For 6 molybdenum-doped crystals, the substitution energy and distance to the site's neighbours were calculated with r2SCAN+SOC. The program used was the unnamed code. The table below shows the results.

```
crystal     crystal structure                      defect  substitution energy (eV)  mean distance to neighbours (Å)
NbIr                   P4/mmm  Mo-doped, cell of 32 atoms                     0.256                             2.77
Zr2NbC2N                P-3m1  Mo-doped, cell of 24 atoms                     1.411                             2.27
HfB2                   P6/mmm  Mo-doped, cell of 24 atoms                     2.395                             2.48
TaBe2             cubic Laves  Mo-doped, cell of 24 atoms                    −0.498                             2.70
Ta4NbN5                 P-6m2  Mo-doped, cell of 40 atoms                     1.720                             2.22
TiNbAl2Ru4               R-3m  Mo-doped, cell of 32 atoms                     0.700                             2.61
```

The substitution energy is highest for Mo-doped HfB2, at 2.395 eV, and lowest for Mo-doped TaBe2, at −0.498 eV. Crystals with a larger distance to the site's neighbours mostly have a lower substitution energy. This is a tendency, not a strict rule. Mo-doped NbIr and Mo-doped TaBe2 do not follow this tendency. Mo-doped NbIr has the larger distance to the site's neighbours (2.77 Å against 2.70 Å), but its substitution energy is higher (0.256 eV against −0.498 eV).